**Point defects in crystals that contain tin compared by change in volume per atom and distance to the site's neighbours**

This table gives calculated change in volume per atom and distance to the site's neighbours of 17 point defects in crystals that contain tin. The calculations were done with MACE-MPA-0 in MACE 0.3.16.

| crystal | crystal structure | defect | change in volume (%) | mean distance to neighbours (Å) |
|---|---|---|---|---|
| Sn5C3 | P-43m | 8.33% Si | 2.8 | 2.6461 |
| GeSn | Imm2 | As-doped, cell of 30 atoms | 0.4 | 2.6533 |
| CuSn | NiAs type | Ag-doped, cell of 32 atoms | 1.5 | 2.7927 |
| Cu2AuSn | Amm2 | 12.5% Li | 0.2 | 2.8291 |
| SiSn | R3m | Sb-doped, cell of 32 atoms | 0.1 | 2.8228 |
| Si3Ge4Sn | Cm | B-doped, cell of 32 atoms | −2.4 | 2.1974 |
| Si7Ge3Sn2 | P3m1 | P-doped, cell of 36 atoms | −0.1 | 2.4817 |
| Si3Sn | R3m | P-doped, +3% biaxial strain in the (0001) plane, cell of 28 atoms | −0.3 | 2.5307 |
| Cu2HgSnTe4 | I-42m | Bi-doped, cell of 32 atoms | 1.1 | 3.0156 |
| MgSnB2O6 | R-3 | 25% Si | 4.9 | 1.6041 |
| Cu2ZnSnSe4 | I-42m | Li-doped, cell of 40 atoms | 0.5 | 2.5153 |
| WSn3S8 | R-3m | 8.33% In | −0.1 | 2.6619 |
| Zn3Ag3Sn2 | Pm | 16.7% Al, −0.5% biaxial strain in the (010) plane | 0.3 | 2.8986 |
| Si7Sn | P-43m | Sb-doped, cell of 32 atoms | −0.3 | 2.5802 |
| ZnSnO3 | C2/m | 8.33% N | 0.4 | 2.0325 |
| TiCo2Sn | Heusler | 25% Mo | 0.3 | 2.6122 |
| HfSi2SnO8 | I-4m2 | B-doped, cell of 36 atoms | −2.0 | 1.5177 |

The table shows no clear relation between distance to the site's neighbours and change in volume per atom. The 3 crystals that contain oxygen have a mean distance to the site's neighbours of 1.7181 Å, the others one of 2.6598 Å. The distance to the site's neighbours ranges from 1.5177 Å for B-doped HfSi2SnO8 to 3.0156 Å for Bi-doped Cu2HgSnTe4.